### Band gap, density and volume per atom computed for crystals of space group P2_1/m

For this table I ran VASP 6.6.1 with LDA on 6 crystals of space group P2_1/m and took their band gap, density and volume per atom from the output.

```json
[
  {"crystal": "YSc2N3", "band gap (eV)": 0.000, "density (g/cm³)": 5.120, "volume per atom (Å³)": 11.94},
  {"crystal": "Pb3TeSe2", "band gap (eV)": 0.216, "density (g/cm³)": 8.584, "volume per atom (Å³)": 29.25},
  {"crystal": "ThSe3", "band gap (eV)": 0.924, "density (g/cm³)": 7.076, "volume per atom (Å³)": 27.51},
  {"crystal": "In2TeS", "band gap (eV)": 0.245, "density (g/cm³)": 6.068, "volume per atom (Å³)": 26.63},
  {"crystal": "TiW", "band gap (eV)": 0.000, "density (g/cm³)": 12.515, "volume per atom (Å³)": 15.37},
  {"crystal": "Si7Sn", "band gap (eV)": 0.000, "density (g/cm³)": 3.089, "volume per atom (Å³)": 21.18}
]
```

As far as I can see, volume per atom and band gap tend to rise together here. One case that goes against this is Pb3TeSe2 and ThSe3: Pb3TeSe2 has the larger volume per atom of the two (29.25 Å³ against 27.51 Å³), yet its band gap of 0.216 eV is smaller than the 0.924 eV of ThSe3.